VASP 6.6.1 was used with SCAN to calculate the effective electron mass and band gap of the 7 crystals of four elements tabulated below. The crystal structures had been relaxed beforehand with r2SCAN+D3(BJ), not with the method used for these calculations.

| crystal | electron mass (mₑ) | band gap (eV) |
|---|---|---|
| BiSb3Te2Se4 (Pm) | 0.12 | 0.477 |
| Ga2In2Se3S (P3m1) | 0.15 | 0.962 |
| W2Mo2TeSe7 (Pm) | 0.71 | 0.969 |
| AlGa2InO6 (Cm) | 0.27 | 2.880 |
| Hg3Sb2S2Cl8 (C2/m) | 1.63 | 2.961 |
| Hg3Bi2S2Cl8 (C2/m) | 1.47 | 3.249 |
| ZnCdBr2Cl2 (Cm) | 0.33 | 3.683 |

There is a broad tendency for a larger effective electron mass to go with a larger band gap. Hg3Sb2S2Cl8 and ZnCdBr2Cl2 go against this tendency. The effective electron mass of Hg3Sb2S2Cl8 is larger (1.63 mₑ compared with 0.33 mₑ), but its band gap, at 2.961 eV, is smaller than the 3.683 eV of ZnCdBr2Cl2.

Whether each of these crystals can be made is not shown by the calculations, and some of them exist only on paper.